Using VASP and optB88-vdW, the net spin moments per atom were calculated for 14 crystals of four elements, as listed in the table below. Before these calculations, all structures had been relaxed with PBEsol. The mean atomic mass needs no calculation, since the formula alone fixes it.

```
crystal      structure  net moment per atom (μB)  mean atomic mass (u)
Mn2PtRuSb2      Pmn2_1                     1.080                 108.3
Mn2PtRuAs2      Pmn2_1                     1.046                  92.6
CoCu2PbSe4       I-42m                     0.232                  88.6
FeAg2GeSe4      Pmn2_1                     0.493                  82.5
MnGa3Co3Pb          R3                     0.628                  81.0
Mn2PtRuP2       Pmn2_1                     1.001                  78.0
Fe5Co6NiPt2       P4mm                     1.767                  77.3
MnFe2Ni6Pd3       Pmm2                     1.180                  69.8
ScFeBi2O6           R3                     0.500                  61.5
MnFe2Ni12Pd       R-3m                     0.982                  61.1
MnFe2CoNi12       R-3m                     1.092                  58.1
VFeCo2N           Pmmm                     0.556                  47.7
Ce2NbVO8           I-4                     0.167                  46.0
Mn2CdSiO6        P-3m1                     0.800                  34.6
```

Looking at the net spin moment per atom, Ce2NbVO8 is at the low end of the table with 0.167 μB and Fe5Co6NiPt2 at the high end with 1.767 μB. No clear link between the mean atomic mass and the net spin moment per atom shows up in these results. The 4 crystals that contain nickel have a mean net spin moment per atom of 1.255 μB, the others one of 0.650 μB.